Values of minimum direct gaps in crystals of two elements

For 9 crystals of two elements, the table reports the minimum direct gaps as calculated with TASK in VASP 6.6.1. A separate method, HSE06, supplies the relaxed crystal structures used here. The mean atomic mass does not come from the calculations. It follows from the formula.

```
crystal,structure,minimum direct gap (eV),mean atomic mass (u)
CaF2,fluorite,10.5,26
BN,zinc blende,10.4,12
SiN2,Pa-3,7.0,19
BeSe,zinc blende,6.4,44
MgSe,wurtzite,5.1,52
BP,zinc blende,3.6,21
InCl,Cmcm,3.1,75
SnO2,rutile,2.7,50
InI,Cmcm,2.6,121
```

No crystal here exceeds CaF2 in minimum direct gap (10.5 eV), and none falls below InI (2.6 eV). In most pairs of crystals, the one with the higher mean atomic mass has the smaller minimum direct gap. Against the trend, the minimum direct gap of CaF2 is larger than that of SiN2, 10.5 eV against 7.0 eV, although its mean atomic mass is higher, 26 u against 19 u.